Here are density, band gap and volume per atom for 7 crystals that contain sodium. The calculations used PBE0 and were carried out in VASP. Mean atomic masses were not calculated by the method. They are taken from the formula.

| crystal | structure | density (g/cm³) | band gap (eV) | volume per atom (Å³) | mean atomic mass (u) |
|---|---|---|---|---|---|
| NaF | rock salt | 2.8 | 9.2 | 12 | 21.0 |
| NaH | P6_3/mmc | 1.2 | 5.0 | 16 | 12.0 |
| NaH | zinc blende | 1.1 | 5.3 | 18 | 12.0 |
| NaCl | I4/mmm | 2.2 | 7.2 | 22 | 29.2 |
| Na2S | antifluorite | 1.9 | 4.2 | 23 | 26.0 |
| NaI | CsCl type | 3.8 | 3.9 | 33 | 74.9 |
| NaI | rock salt | 3.7 | 5.3 | 34 | 74.9 |

A higher mean atomic mass tends to go with a larger volume per atom. NaF and NaH (zinc blende) are one exception to this. The mean atomic mass of NaF is higher (21.0 u against 12.0 u). Its volume per atom is smaller (12 Å³ against 18 Å³). The volume per atom ranges from 12 Å³ for NaF to 34 Å³ for NaI (rock salt).